## Crystals that contain sulfur: minimum direct gaps

Below are 6 crystals that contain sulfur with their minimum direct gaps, calculated with RPBE using PySCF. The geometries used here had been relaxed with PBE first. The mean atomic mass is not a calculated result. It follows from the formula.

| crystal | minimum direct gap (eV) | mean atomic mass (u) |
|---|---|---|
| Ag2GeS3 (Cmc2_1) | 0.6 | 64 |
| HfPtSe2S2 (Imm2) | 0.6 | 99 |
| Zn5Hg3S8 (P3m1) | 0.6 | 74 |
| CdPbTeS (R3m) | 0.9 | 120 |
| Bi2S3 (Pnma) | 1.4 | 103 |
| K4SnS4 (P-43m) | 1.9 | 45 |

In this set, the minimum direct gap and the mean atomic mass seem to vary independently of each other.